Crystals of space group R-3m: density of states near the Fermi level, net spin moment per atom and maximum atomic orbital moment

For 9 crystals of space group R-3m, the density of states near the Fermi level, net spin moment per atom and maximum atomic orbital moment were computed at the PBEsol+SOC level with VASP. The results are collected in the table. The calculations were performed on structures previously relaxed at the r2SCAN level. Unlike the other values, the mean atomic mass follows from the chemical formula.

```
crystal	mean atomic mass (u)	DOS within 0.2 eV of the Fermi level (states/eV per atom)	net moment per atom (μB)	max. orbital moment of an atom (μB)
MnPdO2	48.34	0.60	0.77	0.021
NiAuO2	71.92	0.56	0.22	0.059
AlFeAu2O4	67.60	0.62	0.41	0.060
NiCuO2	38.56	0.55	0.24	0.061
LiNiO2	24.41	0.55	0.25	0.061
CoNiS2	45.44	0.84	0.17	0.122
CoNiSe2	68.89	0.94	0.15	0.153
CaCoF6	26.62	0.65	0.12	0.197
BaCoF6	38.78	0.83	0.12	0.233
```

- The net spin moment per atom is mostly smaller where the maximum atomic orbital moment is larger.
- An exception is formed by LiNiO2 and NiAuO2: the maximum atomic orbital moment of LiNiO2 (0.061 μB) is larger than that of NiAuO2 (0.059 μB), yet its net spin moment per atom (0.25 μB) is larger than that of NiAuO2 (0.22 μB).
- When the 5 crystals that contain oxygen are taken separately, their mean net spin moment per atom is 0.38 μB, against 0.14 μB for all others.